The following entries cover 12 crystals that contain copper. Their minimum optical phonon frequency and formation energy are calculated values, obtained with PET-MAD-S 1.6 in UPET.

```
crystal     structure  min. optical phonon at Γ (cm⁻¹)  formation energy (eV/atom)
ZrCuH6           R-3m                             −197                       0.057
Na2CuBiF6      P4/mmm                             −107                      −2.243
InCuAg          P-6m2                              −47                       0.088
Cu2GeBiP         P4mm                              −27                       0.178
AlCuIr           C2/m                               15                      −0.436
ZrCdCu2Te4       Aem2                               24                      −0.403
Al8Cu3Ru         C222                               53                      −0.238
Mg2CuSn         F-43m                               56                       0.066
LiCu3Si2        P-3m1                               65                       0.173
CaCuAs         P4/nmm                               70                      −0.868
CuAgPdSb        F-43m                               73                       0.009
TiTaCu6          Pmm2                               90                      −0.004
```

Across the table, the formation energy does not follow the minimum optical phonon frequency in any evident way. Of the crystals listed, TiTaCu6 has the highest minimum optical phonon frequency, at 90 cm⁻¹, and ZrCuH6 the lowest, at −197 cm⁻¹. In the table of phonon frequencies, a negative value denotes an imaginary frequency, which indicates that the structure is not stable in this form.